### Calculated volume per atom and density for elemental crystals

We start from a table of 7 elemental crystals. The columns give the volume per atom and density, which were obtained from rev-vdW-DF2 calculations run in VASP.

| crystal | volume per atom (Å³) | density (g/cm³) |
|---|---|---|
| Os (hcp) | 14.2 | 22.28 |
| Pt (fcc) | 15.4 | 20.99 |
| Te (P3_121) | 33.5 | 6.32 |
| Ge (P6_3/mmc) | 23.5 | 5.13 |
| Si (P6/mmm) | 15.1 | 3.08 |
| Ca (bcc) | 40.6 | 1.64 |
| Na (bcc) | 36.1 | 1.06 |

The volume per atom ranges from 14.2 Å³ for Os up to 40.6 Å³ for Ca. Now compare density with volume per atom. On the whole, the crystals with a higher density are the ones whose volume per atom is smaller. An exception appears with Te and Si. Although Te has the higher density (6.32 g/cm³ against 3.08 g/cm³), its volume per atom of 33.5 Å³ is larger than the 15.1 Å³ of Si. With a mean atomic mass of 128 u against 28 u for Si, the heavier atoms of Te make it the denser crystal, even though each atom has more room.